We ran PBE calculations in GPAW for 15 point defects in crystals that contain germanium. The table shows the resulting maximum gap near the Fermi level, outward shift of the neighbours and defect formation energy.

<table>
<tr><th>crystal</th><th>crystal structure</th><th>defect</th><th>max. gap near the Fermi level (eV)</th><th>mean outward shift of neighbours (Å)</th><th>defect formation energy (eV)</th></tr>
<tr><td>Si2Ge</td><td>Pm</td><td>Si vacancy (site 6 of 8), cell of 23 atoms</td><td>0.430</td><td>0.34</td><td>2.531</td></tr>
<tr><td>Ge5Te4S</td><td>Cm</td><td>Ge vacancy (site 2 of 5), cell of 29 atoms</td><td>0.683</td><td>0.30</td><td>0.430</td></tr>
<tr><td>Si6GeC5</td><td>P31m</td><td>Si-on-C antisite (site 2 of 2), cell of 36 atoms</td><td>1.295</td><td>0.26</td><td>1.828</td></tr>
<tr><td>Si4GeC5</td><td>R3m</td><td>Si vacancy (site 3 of 4), cell of 39 atoms</td><td>0.654</td><td>0.26</td><td>6.976</td></tr>
<tr><td>GeC7</td><td>P-43m</td><td>Ge-on-C antisite (next to 3 C and 1 Ge), cell of 64 atoms</td><td>1.613</td><td>0.25</td><td>5.151</td></tr>
<tr><td>Mg2GeSnO6</td><td>R3</td><td>Ge vacancy, cell of 39 atoms</td><td>2.087</td><td>0.24</td><td>10.796</td></tr>
<tr><td>Ge2TeS</td><td>Cm</td><td>Te-on-S antisite, cell of 36 atoms</td><td>0.546</td><td>0.19</td><td>0.400</td></tr>
<tr><td>ZrHfGe2O8</td><td>I-4</td><td>Zr-on-Ge antisite (site 2 of 2), cell of 24 atoms</td><td>3.940</td><td>0.17</td><td>−4.903</td></tr>
<tr><td>GeS2</td><td>–</td><td>Ge vacancy, sheet, cell of 35 atoms</td><td>0.634</td><td>0.12</td><td>3.805</td></tr>
<tr><td>Si7Ge3</td><td>C2</td><td>Ge-on-Si antisite (site 3 of 4), cell of 30 atoms</td><td>0.602</td><td>0.04</td><td>0.040</td></tr>
<tr><td>GeAsSe</td><td>–</td><td>Se-on-Ge antisite (site 1 of 2), sheet, cell of 24 atoms</td><td>0.818</td><td>0.01</td><td>1.915</td></tr>
<tr><td>GeO2</td><td>Pa-3</td><td>O vacancy, cell of 23 atoms</td><td>0.974</td><td>0.00</td><td>3.855</td></tr>
<tr><td>GeSnO4</td><td>P2_1/c</td><td>O vacancy (next to 1 Ge and 2 Sn), cell of 23 atoms</td><td>0.923</td><td>−0.03</td><td>3.350</td></tr>
<tr><td>SiGe</td><td>Cm</td><td>Si-on-Ge antisite (site 1 of 5), cell of 30 atoms</td><td>0.660</td><td>−0.04</td><td>−0.062</td></tr>
<tr><td>ZnGeP2</td><td>I-42d</td><td>Zn vacancy, cell of 31 atoms</td><td>1.119</td><td>−0.16</td><td>2.949</td></tr>
</table>

Knowing the defect formation energy of a crystal here does not tell much about its outward shift of the neighbours. The largest outward shift of the neighbours is found for the Si vacancy in Si2Ge (0.34 Å), the smallest outward shift of the neighbours for the Zn vacancy in ZnGeP2 (−0.16 Å). Crystals that contain carbon (3 of them) average 0.26 Å in outward shift of the neighbours, the rest 0.10 Å.